Using VASP with PBE, we computed the Fermi velocity and density of states near the Fermi level of 11 crystals of space group R3m. The results are listed in the table. All crystals had first been relaxed with PBEsol, and these structures were then used for the calculations.

\begin{tabular}{lrr}
\hline
crystal & mean Fermi velocity (×10⁵ m/s) & DOS within 0.2 eV of the Fermi level (states/eV per atom) \\
\hline
InBSbAs & 8.764 & 0.352 \\
CdCuSe2 & 4.114 & 0.560 \\
RuPbAs2 & 3.853 & 0.813 \\
KVTe2 & 1.205 & 0.959 \\
VGe2Sb & 2.508 & 0.751 \\
KVSe2 & 0.933 & 1.068 \\
HgGeSb2 & 4.930 & 0.320 \\
InCuO2 & 1.892 & 0.381 \\
VGe2B & 5.158 & 0.423 \\
HfVSiC & 2.960 & 0.664 \\
HfGeSnC & 7.182 & 0.383 \\
\hline
\end{tabular}

InBSbAs had the highest Fermi velocity of all the crystals, 8.764 ×10⁵ m/s, whereas the Fermi velocity of KVSe2 was the lowest, 0.933 ×10⁵ m/s. Crystals with a higher density of states near the Fermi level tended to have a lower Fermi velocity. The trend was broken by CdCuSe2 and InCuO2: although the density of states near the Fermi level of CdCuSe2 (0.560 states/eV per atom) was higher than that of InCuO2 (0.381 states/eV per atom), its Fermi velocity (4.114 ×10⁵ m/s) was higher than that of InCuO2 (1.892 ×10⁵ m/s). InCuO2 (0.381 states/eV per atom) and HfGeSnC (0.383 states/eV per atom) were nearly matched in density of states near the Fermi level, but not in Fermi velocity, where InCuO2 had 1.892 ×10⁵ m/s and HfGeSnC had 7.182 ×10⁵ m/s. Averaged over the 5 crystals that contain vanadium, the Fermi velocity was 2.553 ×10⁵ m/s. For the other crystals it was 5.122 ×10⁵ m/s.

It should be kept in mind that calculations of this kind cannot tell whether every one of these crystals can be made. Some have only been proposed on paper.